For 10 point defects in crystals that contain oxygen, the gap between filled and empty levels and maximum atomic spin moment were calculated with HSEsol using the unnamed code. The results are tabulated below. Structure relaxation had been done earlier with PBEsol.

| crystal | crystal structure | defect | gap between filled and empty levels (eV) | max. spin moment of an atom (μB) |
|---|---|---|---|---|
| YNbGe2O8 | I-4 | Nb-on-Ge antisite (site 2 of 2), cell of 24 atoms | 0.00 | 0.258 |
| ThHfSi2O8 | I-4m2 | P-doped, cell of 36 atoms | 1.85 | 0.280 |
| Ba4Ta2O9 | P6_3/m | Mo-doped, cell of 30 atoms | 1.68 | 0.415 |
| ZnGa2O4 | spinel | Ga vacancy, cell of 27 atoms | 0.00 | 0.433 |
| SiO2 | rutile | 6.25% N, +1% biaxial strain in the (001) plane | 2.69 | 0.598 |
| HfTiO4 | C2/m | H interstitial, cell of 37 atoms | 1.32 | 0.603 |
| Sc2O3 | Ia-3 | Sc vacancy (site 1 of 2), cell of 39 atoms | 0.43 | 0.675 |
| CaCdBi4O12 | Pm | Bi vacancy (site 1 of 2), cell of 35 atoms | 0.92 | 0.801 |
| BaHfSO2 | P4mm | Fe-doped, cell of 40 atoms | 1.08 | 3.197 |
| Li2V2MnFeO8 | C2/m | O vacancy (next to 1 Fe, 1 Li and 1 V), cell of 41 atoms | 1.65 | 4.050 |

SiO2 with 6.25% N and the H interstitial in HfTiO4 had nearly the same maximum atomic spin moment (0.598 μB and 0.603 μB) but clearly different gaps between filled and empty levels (2.69 eV and 1.32 eV). In this set, the gap between filled and empty levels did not follow the maximum atomic spin moment in any clear way.